Ionisation energy, minimum direct gap and surface energy of films that contain yttrium

The table below lists the ionisation energy, minimum direct gap and surface energy of 6 films that contain yttrium, all calculated with PBEsol in the unnamed plane-wave code.

| crystal | crystal structure | film | ionisation energy (eV) | minimum direct gap (eV) | surface energy (J/m²) |
|---|---|---|---|---|---|
| KYF4(11-20) | R-3m | 10.1 Å | 7.7 | 6.510 | 0.4 |
| Y2Si2O7(110) | C2/m | 10.7 Å | 6.4 | 4.282 | 1.0 |
| YS2(010) | C2/m | 4.3 Å | 5.5 | 2.224 | 0.7 |
| YAl4N5(100) | C2/m | 13.0 Å | 5.3 | 0.667 | 2.6 |
| Y2GaInN4(11-20) | R-3m | 6.7 Å | 3.6 | 0.617 | 1.7 |
| YCN(010) | C2/m | 7.4 Å | 2.9 | 0.320 | 1.3 |

Of all the crystals listed, KYF4(11-20) has the highest ionisation energy (7.7 eV) and YCN(010) the lowest (2.9 eV). Sorting the crystals by ionisation energy puts them in exactly the same order as sorting them by minimum direct gap, without a single exception. The mean ionisation energy is 3.9 eV among the 3 crystals that contain nitrogen and 6.5 eV among those that do not.